We calculated mean nearest-neighbour distances for 9 crystals of space group Immm that contain antimony with PET-OMAD-S, using UPET. The table gives the results. Mean atomic masses follow from the chemical formulas and are not results of the calculations.

| crystal | mean atomic mass (u) | mean nearest-neighbour distance (Å) |
|---|---|---|
| GaBSbAs | 69.30 | 2.5253 |
| AlSb | 74.37 | 2.8009 |
| Li9BiSb2 | 42.91 | 2.8166 |
| Li9Bi2Sb | 50.18 | 2.8337 |
| Ca3Zn4Sb4 | 78.98 | 2.8441 |
| Sn3SbAs2 | 104.62 | 2.8547 |
| BiSbSe3 | 113.53 | 2.8699 |
| InSb | 118.29 | 3.0028 |
| BiSbTe3 | 142.71 | 3.0604 |

The mean nearest-neighbour distance ranges from 2.5253 Å for GaBSbAs to 3.0604 Å for BiSbTe3. A larger mean nearest-neighbour distance generally goes with a higher mean atomic mass in this set. One exception is Li9BiSb2 compared with GaBSbAs: its mean nearest-neighbour distance is larger (2.8166 Å against 2.5253 Å), but its mean atomic mass is lower (42.91 u against 69.30 u). The tendency also fails for Li9Bi2Sb and AlSb. With mean nearest-neighbour distance values of 2.8337 Å and 2.8009 Å, Li9Bi2Sb has the larger mean nearest-neighbour distance, yet its mean atomic mass, 50.18 u, is lower than that of AlSb, 74.37 u. Li9Bi2Sb and Sn3SbAs2 match closely in mean nearest-neighbour distance, at 2.8337 Å and 2.8547 Å, while their mean atomic mass values, 50.18 u and 104.62 u, are clearly apart.